**Surface energy, work function and mean nearest-neighbour distance across films with (001) faces that contain indium**

Here we have 10 films with (001) faces that contain indium, and the table gives their surface energy, work function and mean nearest-neighbour distance as we calculate them with PBE in VASP 6.6.1.

```
crystal         crystal structure    film  surface energy (J/m²)  work function (eV)  mean nearest-neighbour distance (Å)
NaIn(001)                   Fd-3m   9.3 Å                   0.42               2.979                                3.230
In(001)                       fcc  21.6 Å                   0.32               3.947                                3.358
YIn2N3(001)                  Immm  14.9 Å                   1.90               4.796                                2.310
In2AuSn2(001)                C2/m  19.1 Å                   0.33               3.958                                2.975
InCuAu(001)                  Cmcm   9.1 Å                   0.76               4.464                                2.752
SrIn2Pt(001)                 Cmcm   4.0 Å                   0.81               3.648                                2.875
InAs(001)               rock salt  14.4 Å                   0.30               4.571                                2.833
In2Ni3Bi2(001)               C2/m  10.4 Å                   0.68               4.173                                2.601
Lu2In3N5(001)                Immm   8.3 Å                   1.81               4.657                                2.304
In2Ni3Sb2(001)               C2/m  10.3 Å                   0.85               4.455                                2.571
```

The mean nearest-neighbour distance runs from 2.304 Å for Lu2In3N5(001) up to 3.358 Å for In(001). The table shows a clear tendency. Crystals whose work function is larger mostly have a mean nearest-neighbour distance that is smaller. InAs(001) breaks this: its work function is 4.571 eV against 4.173 eV for In2Ni3Bi2(001), so it has the larger work function, yet its mean nearest-neighbour distance of 2.833 Å is larger than the 2.601 Å of In2Ni3Bi2(001).